**Point defects in crystals that contain indium: maximum gap near the Fermi level, defect formation energy, outward shift of the neighbours and maximum shift of a host atom**

The table holds 8 point defects in crystals that contain indium. It lists their maximum gap near the Fermi level, defect formation energy, outward shift of the neighbours and maximum shift of a host atom. The unnamed code was used to compute these with r2SCAN+D3(BJ).

| crystal | crystal structure | defect | max. gap near the Fermi level (eV) | defect formation energy (eV) | mean outward shift of neighbours (Å) | max. shift of a host atom (Å) |
|---|---|---|---|---|---|---|
| In2Ge2O7 | Fd-3m | Ge vacancy, cell of 43 atoms | 1.1 | 12.320 | 0.18 | 0.30 |
| GaInSeS | P-6m2 | In-on-Ga antisite, cell of 32 atoms | 1.2 | 0.151 | 0.13 | 0.17 |
| Ga3InTe2Se2 | P3m1 | In-on-Ga antisite (next to 1 Ga and 3 Te), cell of 32 atoms | 0.5 | 0.226 | 0.13 | 0.19 |
| GaIn3N4 | R3m | N vacancy (site 1 of 4), cell of 31 atoms | 0.9 | 1.751 | -0.07 | 0.08 |
| TaInO4 | P2/c | O vacancy (next to 1 In and 2 Ta), cell of 23 atoms | 2.6 | 4.985 | -0.14 | 0.68 |
| In4AsP3 | P3m1 | In vacancy (site 4 of 4), cell of 31 atoms | 0.8 | 4.529 | -0.21 | 0.38 |
| InSe | R3m | Se vacancy (site 2 of 2), cell of 27 atoms | 0.9 | 2.635 | -0.32 | 0.36 |
| In6Se5S | Cm | In vacancy (site 2 of 6), cell of 35 atoms | 1.2 | 2.867 | -0.75 | 1.37 |

The In vacancy in In6Se5S has the largest maximum shift of a host atom in the table, at 1.37 Å. The N vacancy in GaIn3N4 has the smallest, at 0.08 Å. The outward shift of the neighbours mostly falls as the maximum shift of a host atom grows. A few crystals may break this pattern. Compare the Ge vacancy in In2Ge2O7 with the N vacancy in GaIn3N4. The maximum shift of a host atom is larger for the Ge vacancy in In2Ge2O7, at 0.30 Å against 0.08 Å. The outward shift of the neighbours of the Ge vacancy in In2Ge2O7, 0.18 Å, is nevertheless larger than that of the N vacancy in GaIn3N4, -0.07 Å. The 3 crystals that contain gallium have a mean maximum shift of a host atom of 0.15 Å. The remaining crystals average 0.62 Å. We treat neutral defects only. Atoms are exchanged with the pure elements in the energies given.